This table gives minimum direct gaps for 11 crystals that contain aluminium. Calculations done in SIESTA at the WC level. Structures were relaxed beforehand with a different method, PBEsol. The mean atomic mass column comes from the formula, not from the calculations.

| crystal | structure | mean atomic mass (u) | minimum direct gap (eV) |
|---|---|---|---|
| GaAlP2 | P-4m2 | 39.66 | 1.39 |
| RbAlO2 | Fd-3m | 36.11 | 3.37 |
| AlHO2 | Pnma | 15.00 | 5.97 |
| TaAlO4 | P2/c | 45.32 | 3.80 |
| Al2GaAs3 | P3m1 | 58.08 | 1.15 |
| Al3Ga5N8 | P3m1 | 33.85 | 2.52 |
| BaAl2SnO6 | R32 | 40.60 | 0.29 |
| Sc3Al2N5 | Immm | 25.89 | 1.03 |
| Al5As3P2 | I-4m2 | 42.16 | 1.50 |
| Sc2AlN3 | P-3m1 | 26.49 | 1.25 |
| Ga3AlN4 | P3m1 | 36.52 | 2.39 |

Largest value of minimum direct gap is for AlHO2 (5.97 eV). Smallest is for BaAl2SnO6 (0.29 eV). Mean atomic mass and minimum direct gap do not follow each other here in any clear way. Of these crystals, 4 contain oxygen. Their minimum direct gaps average 3.36 eV, against 1.60 eV for the others.